VASP calculations with r2SCAN gave the net spin moment per atom, degree of spin polarisation near the Fermi level and density of states near the Fermi level of the 7 crystals of space group P2/m set out in the table. The column of mean atomic mass comes from the chemical formula, not from the calculations.

```
crystal     net moment per atom (μB)  degree of spin polarisation (%)  mean atomic mass (u)  DOS within 0.2 eV of the Fermi level (states/eV per atom)
Co4NiCu2Ir                     1.129                             64.6                 76.72                                                      0.928
Co4NiCu2Pt                     1.064                             67.7                 77.07                                                      0.826
CoNiPdPt                       0.865                             62.5                104.78                                                      0.794
FeNiPdPt                       1.155                             58.4                104.01                                                      0.701
MnNiPdPt                       1.340                             44.2                103.78                                                      0.588
CoAu3Sn4                       0.094                             13.4                140.59                                                      0.402
Al5CoCu3                       0.169                             16.2                 42.72                                                      0.313
```

On the whole, crystals with a higher degree of spin polarisation near the Fermi level also have a higher density of states near the Fermi level. The tendency is not without exceptions. Compare Co4NiCu2Pt and Co4NiCu2Ir. Although Co4NiCu2Pt has the higher degree of spin polarisation near the Fermi level (67.7 %, with 64.6 % for Co4NiCu2Ir), its density of states near the Fermi level is lower, at 0.826 states/eV per atom against 0.928 states/eV per atom. Density of states near the Fermi level runs from 0.313 states/eV per atom for Al5CoCu3 up to 0.928 states/eV per atom for Co4NiCu2Ir.